Calculated values of the maximum zone-centre phonon frequency without LO shift and minimum optical phonon frequency are reported for 8 crystals that contain zinc. All calculations were performed with UPET at the PET-MAD-S 1.6 level.

```
crystal	structure	max. phonon at Γ, no LO shift (cm⁻¹)	min. optical phonon at Γ (cm⁻¹)
ZnCdTe2	R3m	175	38.2
Zn5TeSe2S2	I4mm	331	-39.3
ZnGeN2	Ima2	888	-185.3
ZnPb4Se4S	I4mm	232	-123.1
Zn6InBi	R-3m	206	-41.8
ZnSn	I-4m2	156	33.4
ZnCdO2	R3m	551	63.6
MgZnO2	P-3m1	670	84.9
```

Among the crystals listed, MgZnO2 exhibits the highest minimum optical phonon frequency, at 84.9 cm⁻¹, while ZnGeN2 exhibits the lowest, at -185.3 cm⁻¹. Within this table, the maximum zone-centre phonon frequency without LO shift shows no systematic dependence on the minimum optical phonon frequency.

By convention, imaginary phonon frequencies are shown as negative numbers in the table. Any such frequency implies that the structure is not stable in its present form.